## Calculated mean nearest-neighbour distance and shear modulus for crystals with the half-Heusler structure

The values of mean nearest-neighbour distance and shear modulus below were calculated, not measured. They cover 13 crystals with the half-Heusler structure and were obtained with PBE in VASP.

```
crystal  mean nearest-neighbour distance (Å)  shear modulus (GPa)
VCoSi                                  2.346                  105
NaBeAs                                 2.534                   24
IrMoSi                                 2.536                   66
LiMgSb                                 2.763                   17
TiFeP                                  2.374                   69
ScPtSb                                 2.768                   54
YRuBi                                  2.887                   34
GaCuSi                                 2.517                   14
AlInHg                                 2.908                    4
LuPtBi                                 2.887                   41
TaNiSi                                 2.454                   71
KNaSe                                  3.183                    7
AgHgO                                  2.563                    9
```

- Crystals with a larger mean nearest-neighbour distance mostly have a lower shear modulus.
- One exception involves ScPtSb and GaCuSi. Of the two, ScPtSb has the larger mean nearest-neighbour distance, 2.768 Å to 2.517 Å. Its shear modulus, at 54 GPa, is higher than the 14 GPa of GaCuSi.
- KNaSe has the largest mean nearest-neighbour distance in the table, at 3.183 Å. VCoSi has the smallest, at 2.346 Å.